**Maximum zone-centre phonon frequency without LO shift and minimum direct gap for a set of crystals of two elements**

For 10 crystals of two elements, the table gives maximum zone-centre phonon frequency without LO shift and minimum direct gap as calculated with revTPSS in VASP 6.6.1.

| crystal | structure | max. phonon at Γ, no LO shift (cm⁻¹) | minimum direct gap (eV) |
|---|---|---|---|
| AlN | NiAs type | 783.14 | 5.060 |
| HfO2 | P4_2/nmc | 666.95 | 4.754 |
| WO3 | ReO3 type | 574.20 | 1.499 |
| AlN | rock salt | 457.36 | 5.621 |
| SiGe | zinc blende | 409.29 | 1.785 |
| AlSb | zinc blende | 311.08 | 1.759 |
| TiGe | zinc blende | 257.04 | 0.152 |
| BaF2 | fluorite | 243.44 | 7.157 |
| AgCl | rock salt | 118.06 | 3.074 |
| BaO | rock salt | 107.69 | 2.009 |

Across this table, minimum direct gap and maximum zone-centre phonon frequency without LO shift are not clearly related. BaF2 has the largest minimum direct gap, 7.157 eV, and TiGe the smallest, 0.152 eV.